**Crystals of space group R-3: band gap, volume per atom and density**

For 8 crystals of space group R-3, we collect here the band gap, volume per atom and density as obtained from r2SCAN calculations carried out in the unnamed plane-wave code. The mean atomic mass is not a result of the calculations but follows directly from the chemical formula.

| crystal | band gap (eV) | mean atomic mass (u) | volume per atom (Å³) | density (g/cm³) |
|---|---|---|---|---|
| CaGeO3 | 4.71 | 32 | 11.578 | 4.6 |
| CaSnO3 | 3.79 | 41 | 13.372 | 5.1 |
| CaPbO3 | 1.98 | 59 | 14.457 | 6.8 |
| LiTa2CuO6 | 1.09 | 53 | 10.806 | 8.1 |
| MgTiSe3 | 0.60 | 62 | 22.241 | 4.6 |
| CuAg5Sn6 | 0.00 | 110 | 22.445 | 8.1 |
| Ti3Ni4 | 0.00 | 54 | 12.849 | 7.0 |
| HfPdO3 | 0.00 | 67 | 12.510 | 8.8 |

In the sequence CaGeO3 4.71 eV, CaSnO3 3.79 eV, CaPbO3 1.98 eV, where only one element changes down a group, each step brings a decrease in band gap. In most cases, a crystal with a higher mean atomic mass than another has a smaller band gap. An example of an exception is provided by MgTiSe3 and Ti3Ni4. The mean atomic mass is higher for MgTiSe3 (62 u) than for Ti3Ni4 (54 u), but the band gap is larger for MgTiSe3, at 0.60 eV against 0.00 eV.